**Point defects in crystals that contain indium: maximum shift of a host atom and gap between filled and empty levels**

The values in the following table, the maximum shift of a host atom and gap between filled and empty levels of 10 point defects in crystals that contain indium, were obtained from r2SCAN calculations in the unnamed code.

```
crystal      crystal structure                                             defect  max. shift of a host atom (Å)  gap between filled and empty levels (eV)
Ga2In4As3P3                 Cm          P vacancy (site 3 of 3), cell of 35 atoms                            0.8                                      0.00
AlIn2Cu3O6                C2/m         Cu vacancy (4-fold site), cell of 35 atoms                            0.1                                      0.00
Ga3In2Sb5                  R3m         Sb vacancy (site 2 of 5), cell of 29 atoms                            0.6                                      0.00
Al6InSb7                   R3m         Sb vacancy (site 1 of 7), cell of 41 atoms                            0.8                                      0.00
In7As5P2                   R3m   As-on-P antisite (site 2 of 2), cell of 42 atoms                            0.1                                      0.28
InCu7O4                   C2/m  In-on-Cu antisite (site 2 of 4), cell of 36 atoms                            1.6                                      0.33
Ti2InPt2Sb               I-42d                       Pt vacancy, cell of 23 atoms                            0.2                                      0.42
AgInTe2                  I-42d                       Te vacancy, cell of 31 atoms                            0.8                                      0.70
Al4GaIn7N12               P3m1  Ga-on-In antisite (site 1 of 3), cell of 24 atoms                            0.2                                      0.86
In2O3                     Pbca                   O interstitial, cell of 41 atoms                            0.7                                      1.27
```

Knowing the maximum shift of a host atom of one of these crystals tells us little about its gap between filled and empty levels.